The table lists the mean nearest-neighbour distance, density and minimum direct gap of 10 crystals of three elements, calculated with PBEsol in Quantum ESPRESSO.

```
crystal,mean nearest-neighbour distance (Å),density (g/cm³),minimum direct gap (eV)
Sc3GaN4 (P-6m2),2.09,4.3,1.374
MgSnAs2 (I-42d),2.62,4.4,0.473
Al3In2As5 (I-4m2),2.50,4.6,0.813
BaBe2N2 (I4/mcm),1.90,4.6,1.286
ZnCd7Se8 (P3m1),2.60,5.6,0.505
SrHfSe3 (cubic perovskite),2.79,6.1,0.751
TaCuO3 (Cmcm),1.90,6.5,1.280
CsTlF2 (P4/mmm),2.86,6.6,3.305
GeSn5N8 (F-43m),2.06,7.3,0.387
HfZnN2 (P3m1),2.02,9.5,2.528
```

In this table, the minimum direct gap and the density show no clear relation. At 3.305 eV, the minimum direct gap of CsTlF2 is the largest in the table. That of GeSn5N8, at 0.387 eV, is the smallest.